# Calculated formation energy, elastic constant C33 and elastic constant C44 for crystals that contain carbon

With MACE-MPA-0 in MACE, we calculate the formation energy, elastic constant C33 and elastic constant C44 of 9 crystals that contain carbon and list them below.

```
crystal   structure  formation energy (eV/atom)  C33 (GPa)  C44 (GPa)
Zr2SeC     P6_3/mmc                     −1.2010        244       92.1
Co4Ni4CN     P4/mmm                      0.1484        362       57.6
Ta8C5          R-3m                     −0.6058        418       71.2
HfTa2C3      I4/mmm                     −0.8051        714      206.8
TaSi7C8         R3m                     −0.1852        442       90.5
Li6CS         P-6m2                     −0.2963        115       22.2
Si12SnC3       P3m1                      0.2739        189       29.9
Zr2PC        P4/mmm                     −0.8800        369       80.0
Zr3C         P6_322                     −0.4166        202       35.5
```

- We find the highest elastic constant C44 for HfTa2C3, at 206.8 GPa, and the lowest elastic constant C44 for Li6CS, at 22.2 GPa.
- Where the elastic constant C33 is higher, the elastic constant C44 tends to be higher too.
- Ta8C5 and Zr2SeC break the tendency. The elastic constant C33 is higher for Ta8C5 (418 GPa, against 244 GPa), while the elastic constant C44 is lower for Ta8C5 (71.2 GPa, against 92.1 GPa).
- Splitting the table, we find a mean elastic constant C44 of 122.8 GPa among the 3 crystals that contain tantalum and 52.9 GPa among the remaining ones.